Maximum zone-centre phonon frequency without LO shift, effective hole mass and minimum optical phonon frequency of crystals of three elements

The table lists the maximum zone-centre phonon frequency without LO shift, effective hole mass and minimum optical phonon frequency of 10 crystals of three elements, calculated with PBE+D3(BJ) in ABINIT.

```
crystal	max. phonon at Γ, no LO shift (cm⁻¹)	hole mass (mₑ)	min. optical phonon at Γ (cm⁻¹)
Al2SeS (P-6m2)	483.5	0.515	35
AlInS3 (Cm)	423.3	0.775	46
InAgI4 (P2/m)	152.4	0.830	31
Ga2TeSe (P3m1)	288.8	0.119	26
In2SeS (P-6m2)	267.1	0.154	31
BeBrCl (Pbam)	653.2	2.099	27
LiHO (P4/nmm)	3768.9	1.823	288
CdSnS2 (R3m)	297.3	0.451	35
In2SeS (P-3m1)	281.2	0.187	32
ZnSn3O4 (I4mm)	551.8	1.244	79
```

BeBrCl shows the largest effective hole mass, 2.099 mₑ. At the other end, Ga2TeSe has the smallest effective hole mass, 0.119 mₑ. A higher maximum zone-centre phonon frequency without LO shift generally goes with a larger effective hole mass, although not in every case. A departure from this pattern appears for Ga2TeSe and InAgI4. The maximum zone-centre phonon frequency without LO shift is higher for Ga2TeSe (288.8 cm⁻¹) than for InAgI4 (152.4 cm⁻¹), yet the effective hole mass is smaller for Ga2TeSe (0.119 mₑ) than for InAgI4 (0.830 mₑ).